Crystals that contain tin: calculated formation energy and density

This table covers 8 crystals that contain tin. The columns give formation energy and density, calculated with PBE using CP2K 2026.2.

```
crystal     structure  formation energy (eV/atom)  density (g/cm³)
Ba2TiSnO6        P4mm                      −2.583             6.22
TiSi2Ge4Sn     P222_1                       0.216             4.30
GeSn2As4       P2_1/m                       0.180             4.54
Ge2SnTeSe2       P3m1                      −0.242             5.60
SiGe3Sn2       Cmc2_1                       0.072             4.91
Si3GeSn           R3m                       0.124             3.80
Si5GeSn2          R3m                       0.156             3.80
TiWSn4           Fdd2                       0.029             8.89
```

- As a tendency, a higher formation energy goes with a lower density.
- One exception involves GeSn2As4 and Si3GeSn. Of the two, GeSn2As4 has the higher formation energy, 0.180 eV/atom to 0.124 eV/atom. Its density, at 4.54 g/cm³, is higher than the 3.80 g/cm³ of Si3GeSn.
- The 3 crystals that contain titanium have a mean formation energy of −0.779 eV/atom. The others average 0.058 eV/atom.
- For the formation energy, Ba2TiSnO6 marks the low end of the table and TiSi2Ge4Sn the high end.

Calculations with PBE usually overestimate volumes slightly. As a result, they underestimate densities slightly.